The table lists the maximum shift of a host atom and outward shift of the neighbours of 11 point defects in crystals that contain germanium, all calculated with LDA in CP2K.

```
crystal    crystal structure                                                                                              defect  max. shift of a host atom (Å)  mean outward shift of neighbours (Å)
Ge2SeS                     –                                                                 Se vacancy, sheet, cell of 31 atoms                           0.60                                 -0.40
Ge4Se3S                    –                                                   Se vacancy (site 2 of 3), sheet, cell of 31 atoms                           0.57                                 -0.22
Si2GeSn                 Pmm2       Si vacancy (next to 2 Ge and 2 Si), +1.5% biaxial strain in the (001) plane, cell of 31 atoms                           0.40                                 -0.22
Si4Ge3Sn                Pmm2                                                          Si vacancy (site 3 of 4), cell of 31 atoms                           0.37                                 -0.24
GeSb2Se4                R-3m                                         Ge-on-Se antisite (next to 3 Ge and 3 Se), cell of 28 atoms                           0.27                                 -0.10
GeTe                     R3m                                                                 Te-on-Ge antisite, cell of 32 atoms                           0.22                                  0.13
GeSnSe4                P-3m1                                                                 Ge-on-Sn antisite, cell of 36 atoms                           0.13                                 -0.11
GeSn3                   P2/m                                         Ge-on-Sn antisite (next to 2 Ge and 2 Sn), cell of 32 atoms                           0.13                                 -0.12
Ge2SnSe2S               P3m1                                                                  Se-on-S antisite, cell of 24 atoms                           0.07                                  0.05
Si5Ge3                  P3m1                                                   Ge-on-Si antisite (site 3 of 5), cell of 32 atoms                           0.03                                  0.03
Si2Ge                   C2/m  Ge-on-Si antisite (next to 2 Ge and 2 Si), −3% biaxial strain in the (001) plane, cell of 36 atoms                           0.03                                  0.03
```

The calculated outward shift of the neighbours was largest for the Te-on-Ge antisite in GeTe (0.13 Å) and smallest for the Se vacancy in Ge2SeS (-0.40 Å). In most cases, a larger maximum shift of a host atom went with a smaller outward shift of the neighbours. The tendency did not hold for the Te-on-Ge antisite in GeTe and the Ge-on-Si antisite in Si5Ge3. The Te-on-Ge antisite in GeTe had a maximum shift of a host atom of 0.22 Å and an outward shift of the neighbours of 0.13 Å, while the Ge-on-Si antisite in Si5Ge3 had 0.03 Å and 0.03 Å, so the larger maximum shift of a host atom came with the larger outward shift of the neighbours.